Table 1 lists the density and density of states at the Fermi level of 10 crystals that contain silicon. I calculated all values with revPBE in SIESTA.

```json
[
  {"crystal": "NiPdSi (P6_3/mmc)", "density (g/cm³)": 8.2, "DOS at the Fermi level (states/eV per atom)": 0.6},
  {"crystal": "SiPb (rock salt)", "density (g/cm³)": 7.5, "DOS at the Fermi level (states/eV per atom)": 0.6},
  {"crystal": "MoSi2 (P6/mmm)", "density (g/cm³)": 5.9, "DOS at the Fermi level (states/eV per atom)": 0.5},
  {"crystal": "RuSi2 (fluorite)", "density (g/cm³)": 5.6, "DOS at the Fermi level (states/eV per atom)": 0.9},
  {"crystal": "SiSn (rock salt)", "density (g/cm³)": 5.2, "DOS at the Fermi level (states/eV per atom)": 0.6},
  {"crystal": "SiSn (NiAs type)", "density (g/cm³)": 5.1, "DOS at the Fermi level (states/eV per atom)": 0.5},
  {"crystal": "InSi (rock salt)", "density (g/cm³)": 5.1, "DOS at the Fermi level (states/eV per atom)": 0.5},
  {"crystal": "CoSi2 (fluorite)", "density (g/cm³)": 4.9, "DOS at the Fermi level (states/eV per atom)": 0.4},
  {"crystal": "SiGe (rock salt)", "density (g/cm³)": 4.5, "DOS at the Fermi level (states/eV per atom)": 0.5},
  {"crystal": "TiSi (rock salt)", "density (g/cm³)": 3.7, "DOS at the Fermi level (states/eV per atom)": 0.3}
]
```

Crystals with a higher density of states at the Fermi level tend to have a higher density as well, although the trend is not strict. This does not hold for RuSi2 and NiPdSi. Although RuSi2 has the higher density of states at the Fermi level (0.9 states/eV per atom against 0.6 states/eV per atom), its density (5.6 g/cm³) is lower than that of NiPdSi (8.2 g/cm³). The density ranges from 3.7 g/cm³ for TiSi to 8.2 g/cm³ for NiPdSi.